Density and band gap of crystals of four elements

The table collects r2SCAN results from VASP for the density and band gap of 17 crystals of four elements.

```
crystal            density (g/cm³)  band gap (eV)
ZrHfAl4O10 (Amm2)              5.0           5.41
CsLiZnF4 (P4/mmm)              4.1           4.66
Na6AsPO8 (P23)                 2.9           4.15
YNbZn2O6 (Cc)                  5.2           3.50
Si4GeSnN8 (Pm)                 4.2           3.30
RbSn2Sb3O12 (R-3)              4.9           2.38
Ba2BiSbO6 (Fm-3m)              7.4           2.17
ZnHg2PbS4 (R3m)                6.3           0.77
TaNbW2Si5 (Cm)                 9.7           0.00
Zr3Mo3C2N4 (P3m1)              7.8           0.00
TiCu2AgMo (I4mm)               8.7           0.00
ZrHfSiC (R3m)                  8.1           0.00
AlMo4P2C (P-3m1)               7.1           0.00
TiTaNb2Co4 (Amm2)              9.9           0.00
In4Sb2AsP (Pm)                 5.4           0.00
MnFeCo2Ni4 (Pmm2)              8.7           0.00
TiWMoC2 (R3m)                 10.0           0.00
```

- A larger band gap largely goes together with a lower density, though not for every pair of crystals.
- Compared with In4Sb2AsP, Ba2BiSbO6 has a larger band gap (2.17 eV against 0.00 eV) but a higher density (7.4 g/cm³ against 5.4 g/cm³), contrary to the trend.
- The density ranges from 2.9 g/cm³ for Na6AsPO8 to 10.0 g/cm³ for TiWMoC2.